Using r2SCAN as implemented in the unnamed code, the c-axis Drude plasma energy, phonon-limited resistivity at 300 K and basal-plane product of resistivity and mean free path were calculated for 12 crystals of space group P6_3/mmc. The results are shown below.

```json
[
  {"crystal": "Ag", "c-axis Drude plasma energy (eV)": 9.2, "resistivity from phonons at 300 K (μΩ cm)": 1.96, "basal-plane product of resistivity and mean free path (×10⁻¹⁶ Ω m²)": 8.551},
  {"crystal": "Au", "c-axis Drude plasma energy (eV)": 8.9, "resistivity from phonons at 300 K (μΩ cm)": 3.21, "basal-plane product of resistivity and mean free path (×10⁻¹⁶ Ω m²)": 8.378},
  {"crystal": "ReB2", "c-axis Drude plasma energy (eV)": 8.5, "resistivity from phonons at 300 K (μΩ cm)": 6.08, "basal-plane product of resistivity and mean free path (×10⁻¹⁶ Ω m²)": 17.733},
  {"crystal": "Cd", "c-axis Drude plasma energy (eV)": 8.5, "resistivity from phonons at 300 K (μΩ cm)": 11.96, "basal-plane product of resistivity and mean free path (×10⁻¹⁶ Ω m²)": 11.553},
  {"crystal": "Rh", "c-axis Drude plasma energy (eV)": 8.4, "resistivity from phonons at 300 K (μΩ cm)": 7.97, "basal-plane product of resistivity and mean free path (×10⁻¹⁶ Ω m²)": 4.331},
  {"crystal": "RuB2", "c-axis Drude plasma energy (eV)": 5.6, "resistivity from phonons at 300 K (μΩ cm)": 35.05, "basal-plane product of resistivity and mean free path (×10⁻¹⁶ Ω m²)": 34.521},
  {"crystal": "Ti2Al", "c-axis Drude plasma energy (eV)": 3.9, "resistivity from phonons at 300 K (μΩ cm)": 56.16, "basal-plane product of resistivity and mean free path (×10⁻¹⁶ Ω m²)": 15.780},
  {"crystal": "Zr2S", "c-axis Drude plasma energy (eV)": 3.1, "resistivity from phonons at 300 K (μΩ cm)": 50.81, "basal-plane product of resistivity and mean free path (×10⁻¹⁶ Ω m²)": 29.342},
  {"crystal": "Hf2S", "c-axis Drude plasma energy (eV)": 3.0, "resistivity from phonons at 300 K (μΩ cm)": 44.77, "basal-plane product of resistivity and mean free path (×10⁻¹⁶ Ω m²)": 23.807},
  {"crystal": "LaZnSi", "c-axis Drude plasma energy (eV)": 2.8, "resistivity from phonons at 300 K (μΩ cm)": 54.59, "basal-plane product of resistivity and mean free path (×10⁻¹⁶ Ω m²)": 15.753},
  {"crystal": "SrPtAs", "c-axis Drude plasma energy (eV)": 1.4, "resistivity from phonons at 300 K (μΩ cm)": 50.63, "basal-plane product of resistivity and mean free path (×10⁻¹⁶ Ω m²)": 10.704},
  {"crystal": "SrPdAs", "c-axis Drude plasma energy (eV)": 1.1, "resistivity from phonons at 300 K (μΩ cm)": 34.79, "basal-plane product of resistivity and mean free path (×10⁻¹⁶ Ω m²)": 11.687}
]
```

If we order the crystals by phonon-limited resistivity at 300 K, the c-axis Drude plasma energy mostly falls along the list. A case that runs against it is Ti2Al, whose phonon-limited resistivity at 300 K of 56.16 μΩ cm exceeds the 34.79 μΩ cm of SrPdAs, while its c-axis Drude plasma energy of 3.9 eV is higher than the value for SrPdAs, 1.1 eV.